Table of volume per atom, Fermi velocity and Debye temperature for crystals of two elements

The table lists volume per atom, Fermi velocity and Debye temperature for 10 crystals of two elements, calculated with PBE in VASP.

<table>
<tr><th>crystal</th><th>structure</th><th>volume per atom (Å³)</th><th>mean Fermi velocity (×10⁵ m/s)</th><th>elastic Debye temperature (K)</th></tr>
<tr><td>MgPb3</td><td>P-6m2</td><td>29.7</td><td>10.7</td><td>102.3</td></tr>
<tr><td>Ag2Cl</td><td>CdI2 type</td><td>19.9</td><td>8.4</td><td>165.2</td></tr>
<tr><td>InAg3</td><td>P-6m2</td><td>19.5</td><td>11.3</td><td>180.5</td></tr>
<tr><td>LuAg</td><td>CsCl type</td><td>22.6</td><td>6.2</td><td>204.6</td></tr>
<tr><td>NiAs2</td><td>fluorite</td><td>16.8</td><td>5.5</td><td>269.2</td></tr>
<tr><td>LuS</td><td>rock salt</td><td>19.4</td><td>9.1</td><td>273.0</td></tr>
<tr><td>TaW</td><td>Imma</td><td>17.1</td><td>5.7</td><td>292.0</td></tr>
<tr><td>Ga2Co</td><td>P4/mmm</td><td>14.5</td><td>5.0</td><td>373.0</td></tr>
<tr><td>HfB</td><td>rock salt</td><td>14.1</td><td>6.8</td><td>386.6</td></tr>
<tr><td>ZrIr3</td><td>Cu3Au type</td><td>15.7</td><td>5.0</td><td>388.3</td></tr>
</table>

Debye temperature tends to be lower where volume per atom is larger. One exception: the volume per atom of LuAg is larger than that of Ag2Cl, 22.6 Å³ against 19.9 Å³, yet its Debye temperature, 204.6 K, is higher than 165.2 K. Debye temperature averages 183.4 K over the 3 crystals that contain silver and 297.8 K over the remaining ones.